# Results for point defects in crystals that contain selenium: maximum shift of a host atom and defect formation energy

For 8 point defects in crystals that contain selenium, the maximum shift of a host atom and defect formation energy were calculated with PET-OMat-S+D3(BJ) in UPET. The results follow.

| crystal | crystal structure | defect | max. shift of a host atom (Å) | defect formation energy (eV) |
|---|---|---|---|---|
| Mo2SeS3 | P3m1 | S vacancy (site 2 of 3), cell of 23 atoms | 0.1 | 3.55 |
| W2Se3S | C2/m | S vacancy, cell of 23 atoms | 0.1 | 3.87 |
| MoSeS | P-6m2 | S-on-Mo antisite (next to 6 Se), cell of 24 atoms | 0.1 | 4.52 |
| In4Se3S | P3m1 | Li interstitial, cell of 33 atoms | 0.2 | -1.22 |
| Cd6Se5S | Cm | Cd vacancy (site 2 of 6), cell of 23 atoms | 0.3 | 3.48 |
| GaSe | R3m | Ga vacancy (site 1 of 2), cell of 27 atoms | 1.2 | 2.10 |
| BiSb3Te3Se3 | R3m | Te interstitial, cell of 31 atoms | 1.4 | 1.68 |
| BiSbTe2Se | Cm | Te interstitial, cell of 31 atoms | 1.7 | 1.41 |

The highest defect formation energy in the table belongs to the S-on-Mo antisite in MoSeS (4.52 eV), the lowest to the Li interstitial in In4Se3S (-1.22 eV). A larger maximum shift of a host atom generally goes with a lower defect formation energy. The trend does not hold for the Ga vacancy in GaSe against the Li interstitial in In4Se3S. Although the Ga vacancy in GaSe has a larger maximum shift of a host atom, 1.2 Å compared with 0.2 Å, its defect formation energy of 2.10 eV is higher than the -1.22 eV of the Li interstitial in In4Se3S. Only neutral defects are considered. The pure elements serve as the reservoir for exchanged atoms.